### Calculated electron affinity, ionisation energy and minimum direct gap for films that contain tellurium

The table below lists 8 films that contain tellurium with their electron affinity, ionisation energy and minimum direct gap. All of these values come from WC calculations run in GPAW 26.7.0. These calculations use structures that were relaxed with a different method, PBEsol.

\begin{tabular}{lrrrrr}
\hline
crystal & crystal structure & film & electron affinity (eV) & ionisation energy (eV) & minimum direct gap (eV) \\
\hline
InTe(110) & C2/m & 12.4 Å & 4.8 & 4.989 & 0.622 \\
SnPbTe2(11-20) & R-3m & 9.0 Å & 3.8 & 4.483 & 0.736 \\
Ge3TeSeS(11-20) & P3m1 & 5.9 Å & 4.1 & 4.670 & 0.626 \\
HgCdTe2(11-20) & R3m & 6.9 Å & 3.9 & 5.021 & 1.112 \\
Mg3HgTe2S2(11-20) & P3m1 & 4.3 Å & 3.2 & 5.925 & 2.754 \\
Zn2TeS(11-20) & R3m & 4.0 Å & 2.8 & 5.720 & 2.895 \\
CdTe(10-10) & wurtzite & 11.9 Å & 4.0 & 5.300 & 1.281 \\
MgZnTe2(11-20) & P3m1 & 4.4 Å & 2.8 & 5.862 & 3.024 \\
\hline
\end{tabular}

As a rough pattern, crystals with a larger minimum direct gap tend to have a smaller electron affinity, though not every pair follows it. One pair that breaks the pattern is CdTe(10-10) and SnPbTe2(11-20). The minimum direct gap of CdTe(10-10) is 1.281 eV and that of SnPbTe2(11-20) is 0.736 eV, yet the electron affinity of CdTe(10-10), 4.0 eV, is larger than the 3.8 eV of SnPbTe2(11-20). If you scan the minimum direct gap column, the top value belongs to MgZnTe2(11-20) with 3.024 eV and the bottom value to InTe(110) with 0.622 eV.